For 9 crystals that contain cobalt, mean nearest-neighbour distance, elastic constant C11, density and minimum optical phonon frequency were computed with SevenNet at the SevenNet-l3i5 level and are collected below.

| crystal | mean nearest-neighbour distance (Å) | C11 (GPa) | density (g/cm³) | min. optical phonon at Γ (cm⁻¹) |
|---|---|---|---|---|
| CoNi3 (I4/mmm) | 2.481 | 314.5 | 9.001 | 158 |
| CoNi2SO6 (R3) | 1.806 | 211.5 | 5.209 | 128 |
| Ga2Fe3Co3 (R-3m) | 2.440 | 257.4 | 8.520 | 82 |
| Ta3Co3SiGe2 (P-6) | 2.441 | 241.7 | 11.785 | 73 |
| CoPd3Si4 (P4mm) | 2.407 | 133.0 | 7.393 | 68 |
| Fe5Co4Pt (P4/mmm) | 2.402 | 286.8 | 10.573 | 61 |
| Mn3Co2Ni (P4/mmm) | 2.494 | 142.6 | 7.799 | 39 |
| Co3Cu3Sn2 (R-3m) | 2.547 | 240.3 | 9.257 | 26 |
| CoNiCu4 (R-3m) | 2.353 | 124.0 | 7.609 | −26 |

The data show a tendency for elastic constant C11 to be higher where density is higher. Compared with CoNi3, Ta3Co3SiGe2 has a higher density (11.785 g/cm³ versus 9.001 g/cm³) and yet a lower elastic constant C11 (241.7 GPa versus 314.5 GPa). Across the set, elastic constant C11 spans 124.0 GPa (CoNiCu4) to 314.5 GPa (CoNi3). Any negative frequency in this table represents an imaginary phonon mode. Such modes indicate that the structure is unstable in its present form.